The density, formation energy and volume per atom of 16 crystals of space group Pm are shown below. They were computed with VASP 6.6.1 at the PBE+D3(BJ) level. The column for mean atomic mass is taken from the formula of each crystal. It is not a calculated result.

```
crystal      density (g/cm³)  formation energy (eV/atom)  volume per atom (Å³)  mean atomic mass (u)
Re4Te5Se3              9.996                     -0.0405                22.424                   135
W4Te7Se                9.784                     -0.1121                24.149                   142
Re4Te3SeS4             9.200                     -0.2179                20.077                   111
W3MoTe2Se5S            8.882                     -0.4921                20.716                   111
Re4Se3S5               8.634                     -0.3616                18.304                    95
TaNbW2Se7S             8.387                     -0.7187                20.235                   102
Hf4Te3S5               7.061                     -1.3531                24.635                   105
WMo3Se5S3              7.051                     -0.7717                18.893                    80
ZrHfTeSe3              6.876                     -1.2115                25.526                   106
Nb2W2TeSeS6            6.863                     -0.9009                19.204                    79
SnTeSe                 6.484                     -0.2252                27.768                   108
ZrTeSe                 6.091                     -1.0951                27.062                    99
NbReMo2S8              5.800                     -0.9938                17.356                    61
HfTiBrN2Cl             5.458                     -1.7204                18.748                    62
YTaSe2S4               5.430                     -1.0381                21.256                    70
LuNbS6                 4.865                     -1.1436                19.634                    58
```

Most crystals with a higher mean atomic mass also show a higher density. The tendency does not hold for SnTeSe and Re4Se3S5. The mean atomic mass of SnTeSe is higher: 108 u against 95 u. But its density is lower: 6.484 g/cm³ against 8.634 g/cm³.

Density equals mean atomic mass divided by volume per atom. The mean atomic mass of SnTeSe is larger than that of Re4Se3S5. Its volume per atom is also larger, 27.768 Å³ against 18.304 Å³. The volume wins, and SnTeSe is the less dense crystal. Among these crystals, the density is highest for Re4Te5Se3 and lowest for LuNbS6. The values are 9.996 g/cm³ and 4.865 g/cm³.